**The band gap and electron affinity of films with (001) faces**

The following table gives calculated band gap and electron affinity for 8 films with (001) faces. The calculations used HSE06 as implemented in the unnamed code. A relaxation with PBEsol preceded these calculations and supplied the crystal structures.

| crystal | crystal structure | film | band gap (eV) | electron affinity (eV) |
|---|---|---|---|---|
| Si(001) | Cmcm | 6.3 Å, H-capped | 1.36 | 3.5 |
| HfVO4(001) | P2_1 | 5.0 Å | 2.05 | 2.5 |
| BaTiS4(001) | C2/c | 11.1 Å | 2.15 | 3.6 |
| LuGaO3(001) | C2/m | 11.9 Å | 3.23 | 4.2 |
| MgTaNbO6(001) | P-42_1m | 9.2 Å | 3.31 | 5.5 |
| ZrTiO4(001) | P2/c | 12.7 Å | 3.84 | 3.2 |
| TiO2(001) | – | 9 Å, O at the surface | 4.17 | 3.4 |
| GdNbO4(001) | I4_1/a | 8.3 Å | 5.25 | 2.9 |

In these crystals, the electron affinity and the band gap do not appear to be related in any clear way. The electron affinity is largest for MgTaNbO6(001), with 5.5 eV, and smallest for HfVO4(001), with 2.5 eV.